Here are 10 crystals of space group Cmcm that contain copper with their density of states near the Fermi level, volume per atom and density. None of these numbers were measured. They come from PBEsol calculations run in the unnamed plane-wave code.

| crystal | DOS within 0.2 eV of the Fermi level (states/eV per atom) | volume per atom (Å³) | density (g/cm³) |
|---|---|---|---|
| SrCuSO | 0.2 | 18.37 | 4.5 |
| Al2Cu | 0.4 | 14.24 | 4.6 |
| SrCuSeO | 0.3 | 19.71 | 5.2 |
| SrCuTeO | 0.5 | 22.28 | 5.5 |
| ScZnCu | 0.6 | 15.65 | 6.1 |
| ZrCu | 0.9 | 16.91 | 7.6 |
| ZrCu2 | 1.0 | 15.12 | 8.0 |
| CoCu3 | 0.8 | 11.12 | 9.3 |
| NiCu2 | 0.5 | 10.96 | 9.4 |
| Cu2Pt | 0.3 | 12.71 | 14.0 |

Cu2Pt has the highest density in the table, at 14.0 g/cm³. SrCuSO has the lowest, at 4.5 g/cm³. In most cases, the crystal with the higher density has the smaller volume per atom.

The tendency does not hold for ZrCu and Al2Cu. With 7.6 g/cm³ against 4.6 g/cm³, ZrCu has the higher density, but with 16.91 Å³ against 14.24 Å³, its volume per atom is larger. The atoms of ZrCu take up more room than those of Al2Cu. Yet ZrCu is the denser of the two. The reason is mass. The atoms of ZrCu weigh 77 u on average, against 39 u for Al2Cu. Likewise, compare SrCuTeO with SrCuSO. The density is 5.5 g/cm³ for SrCuTeO and 4.5 g/cm³ for SrCuSO. The volume per atom is 22.28 Å³ for SrCuTeO and 18.37 Å³ for SrCuSO. Here the crystal with the higher density has the volume per atom that is larger. SrCuTeO has the larger volume per atom, but it is still denser than SrCuSO. Density is the mean atomic mass over the volume per atom. The mean atomic mass of SrCuTeO is 74 u, and that of SrCuSO is 50 u. The heavier atoms decide the matter. The series SrCuSO 4.5 g/cm³, SrCuSeO 5.2 g/cm³, SrCuTeO 5.5 g/cm³ swaps one element for the next one down its group. The density increases at each step. Split the table in two. The 3 crystals that contain oxygen average 5.1 g/cm³ in density, the rest 8.4 g/cm³.